### Data set: films that contain platinum and their electron affinity, surface energy and ionisation energy

We consider 10 films that contain platinum. For each of them, electron affinity, surface energy and ionisation energy were calculated with PBE, using Quantum ESPRESSO.

| crystal | crystal structure | film | electron affinity (eV) | surface energy (J/m²) | ionisation energy (eV) |
|---|---|---|---|---|---|
| LuPtBi(110) | half-Heusler | 9.4 Å | 3.6 | 1.00 | 3.7 |
| HfPtGe2(100) | Pmn2_1 | 3.9 Å | 4.1 | 1.13 | 4.2 |
| PtTeSe(11-20) | P-3m1 | 3.9 Å | 4.4 | 0.40 | 4.7 |
| TiPtSiGe(100) | Pmn2_1 | 3.6 Å | 4.0 | 1.27 | 4.1 |
| K2PtBr6(111) | Fm-3m | 12.2 Å | 4.9 | 0.05 | 6.3 |
| Na2PtO2(010) | Immm | 4.6 Å | 2.4 | 0.62 | 2.6 |
| PdPtTe2(11-20) | R3m | 4.0 Å | 5.0 | 0.45 | 5.2 |
| TiPtGe(110) | half-Heusler | 4.2 Å | 4.2 | 1.73 | 4.3 |
| TiPtSi2(100) | Pmn2_1 | 3.6 Å | 3.8 | 1.42 | 3.9 |
| Pt3Ge2(100) | Cmcm | 3.5 Å | 4.8 | 0.74 | 5.0 |

Look at the column for the electron affinity. Its largest entry, 5.0 eV, is that of PdPtTe2(11-20). Its smallest entry, 2.4 eV, is that of Na2PtO2(010). Compare any two crystals in the table. In most cases, the one with the larger electron affinity also has the higher ionisation energy. An example against the trend is PdPtTe2(11-20) compared with K2PtBr6(111). With 5.0 eV against 4.9 eV, PdPtTe2(11-20) has the larger electron affinity. Its ionisation energy, however, is lower: 5.2 eV against 6.3 eV.